Values: density and volume per atom of 8 crystals that contain germanium, obtained from PBEsol calculations run in GPAW.

```json
[
  {"crystal": "BaGe3", "structure": "P6_3/mmc", "density (g/cm³)": 5.897, "volume per atom (Å³)": 25.0},
  {"crystal": "YTaSiGe", "structure": "Pc", "density (g/cm³)": 8.555, "volume per atom (Å³)": 18.0},
  {"crystal": "GeSe2", "structure": "I-42d", "density (g/cm³)": 4.785, "volume per atom (Å³)": 26.7},
  {"crystal": "Si2GeN4", "structure": "spinel", "density (g/cm³)": 4.939, "volume per atom (Å³)": 8.9},
  {"crystal": "Si4GeC3", "structure": "P1", "density (g/cm³)": 3.444, "volume per atom (Å³)": 13.3},
  {"crystal": "SiGePbC", "structure": "P3m1", "density (g/cm³)": 6.721, "volume per atom (Å³)": 19.8},
  {"crystal": "Ta3WSi2Ge2", "structure": "Pm", "density (g/cm³)": 12.167, "volume per atom (Å³)": 15.8},
  {"crystal": "Ca2Ge2Te3Se3", "structure": "Cm", "density (g/cm³)": 5.068, "volume per atom (Å³)": 27.7}
]
```

Ta3WSi2Ge2 has the highest density in the table, 12.167 g/cm³, and Si4GeC3 the lowest, 3.444 g/cm³. These data show no clear trend of density with volume per atom. Density = 1.6605 × mean atomic mass / volume per atom, with mass in u, volume in Å³ and density in g/cm³.